**Crystals of four elements: effective hole masses**

This table holds the effective hole masses of 12 crystals of four elements. The numbers come from TPSS calculations run in VASP. Structure relaxation was a separate step. It used another method, r2SCAN. The mean atomic mass is taken from the formula. It is not a result of the calculations.

| crystal | mean atomic mass (u) | hole mass (mₑ) |
|---|---|---|
| HfSnPb2O6 (Pmm2) | 81 | 0.904 |
| Zn3TeSeS (Imm2) | 72 | 0.260 |
| Ga5InAs5P (Cm) | 72 | 0.098 |
| YScAl4N6 (Cm) | 27 | 1.467 |
| Cd3TeSeS (Imm2) | 96 | 0.207 |
| Cd2SnPb2Se5 (R3m) | 115 | 0.265 |
| KScTi2O6 (Amm2) | 28 | 1.607 |
| LaMgAlO4 (I4mm) | 36 | 1.931 |
| LaAl4Bi3O12 (Im-3m) | 53 | 1.203 |
| BaCaCu4O4 (I-4m2) | 50 | 3.735 |
| Hf2NbAlO8 (I-4) | 50 | 2.116 |
| TaNb2SbO10 (Pm) | 46 | 1.725 |

- Compare the effective hole mass and mean atomic mass columns. Mostly, where the effective hole mass is larger, the mean atomic mass is lower.
- The trend is not strict. For BaCaCu4O4 the effective hole mass is 3.735 mₑ, for YScAl4N6 it is 1.467 mₑ. So BaCaCu4O4 has the larger effective hole mass. But the mean atomic mass of BaCaCu4O4 (50 u) is higher than that of YScAl4N6 (27 u).
- Compare Zn3TeSeS and Cd2SnPb2Se5. The effective hole mass is nearly equal (0.260 mₑ and 0.265 mₑ). The mean atomic mass, however, is 72 u and 115 u.